# Crystals of space group F-43m: density and lattice parameter a

Here we collect the density and lattice parameter a of 9 crystals of space group F-43m. The values come from calculations with r2SCAN+D4, run in VASP.

```
crystal     density (g/cm³)  a (Å)
Li5BiO                 3.54   7.87
BaAlCuH6               3.74   7.46
BaAlAuH6               5.33   7.71
Li2CuSb                5.37   6.27
Li2AgSb                5.70   6.57
BaNaLaTeO6             6.42   8.15
BaLiLaTeO6             6.65   7.97
BaLaAgTeO6             6.98   8.33
Li2AuSb                7.98   6.52
```

We find no clear link between the lattice parameter a and the density here.

The calculations say nothing about whether these crystals can be made. Some of them exist only on paper.